The following table holds band gap and effective hole mass of 11 crystals of three elements, as computed with LDA in GPAW 26.7.0 with local orbitals. We take structures that were relaxed beforehand with rev-vdW-DF2, not with the method of these calculations.

| crystal | structure | band gap (eV) | hole mass (mₑ) |
|---|---|---|---|
| W3MoSe8 | P-6m2 | 0.9 | 0.9 |
| Ge8Se7S | Pm | 0.7 | 0.4 |
| B2PN | P-6m2 | 0.5 | 0.1 |
| W2TeS3 | Pmn2_1 | 0.4 | 1.5 |
| W3MoS8 | P-6m2 | 0.9 | 0.7 |
| Sn4TeSe3 | Pm | 0.4 | 0.3 |
| In2PBr | P-6m2 | 0.5 | 1.0 |
| MoTeSe | P6_3mc | 0.6 | 1.2 |
| Ge2SeS | P2_1/m | 0.9 | 0.5 |
| Ge4TeSe3 | Cmc2_1 | 0.5 | 0.3 |
| W3MoTe8 | P-6m2 | 0.7 | 0.5 |

The effective hole mass and the band gap vary here without any clear connection.

Band gaps from LDA are usually smaller than measured ones.